Electron affinity, band gap and ionisation energy of single layers

Let us work through a set of 7 single layers. Their electron affinity, band gap and ionisation energy were calculated with VASP at the PBEsol level and are listed below.

| crystal | electron affinity (eV) | band gap (eV) | ionisation energy (eV) |
|---|---|---|---|
| WTeO | 3.317 | 0.5 | 3.842 |
| Mg2PbBr6 | 3.463 | 3.3 | 6.759 |
| Ga5In3Se8 | 4.162 | 1.8 | 5.946 |
| ScTeCl | 4.963 | 2.0 | 6.968 |
| W2MoO6 | 5.251 | 1.2 | 6.481 |
| Zr2HfSeS5 | 5.271 | 0.9 | 6.174 |
| Nb2MoSe3S3 | 5.567 | 0.2 | 5.733 |

The largest band gap in the table belongs to Mg2PbBr6 (3.3 eV). The smallest belongs to Nb2MoSe3S3 (0.2 eV). There is a clear tendency here: where the band gap is larger, the ionisation energy is usually higher too. A departure from this is found for WTeO and Nb2MoSe3S3. Although the band gap of WTeO is larger (0.5 eV versus 0.2 eV), its ionisation energy is lower (3.842 eV versus 5.733 eV).